### Crystals that contain scandium: density and mean nearest-neighbour distance

The table below lists the density and mean nearest-neighbour distance of 8 crystals that contain scandium, calculated with SevenNet-l3i5 in SevenNet.

| crystal | density (g/cm³) | mean nearest-neighbour distance (Å) |
|---|---|---|
| NaScO2 (I4_1/amd) | 3.6 | 2.133 |
| Sc2AlBN4 (Pm) | 3.8 | 1.799 |
| ScMn3S4 (R-3m) | 4.2 | 2.566 |
| ScNbO4 (Cmmm) | 4.5 | 2.025 |
| Y2Sc2GaN5 (R3m) | 5.4 | 2.303 |
| YScAlBiO6 (R3) | 6.1 | 2.050 |
| YScIn2N4 (Cm) | 6.6 | 2.309 |
| ScAu2BiO4 (P-3m1) | 9.0 | 2.111 |

Of the crystals in the table, ScMn3S4 has the largest mean nearest-neighbour distance (2.566 Å) and Sc2AlBN4 the smallest (1.799 Å). Comparing the mean nearest-neighbour distance with the density across the table reveals no clear pattern. A similar mean nearest-neighbour distance does not imply a similar density: NaScO2 (2.133 Å) and ScAu2BiO4 (2.111 Å) have values of the density of 3.6 g/cm³ and 9.0 g/cm³. It should be recorded that these results do not show which of the crystals can actually be prepared. Some are known only from calculation.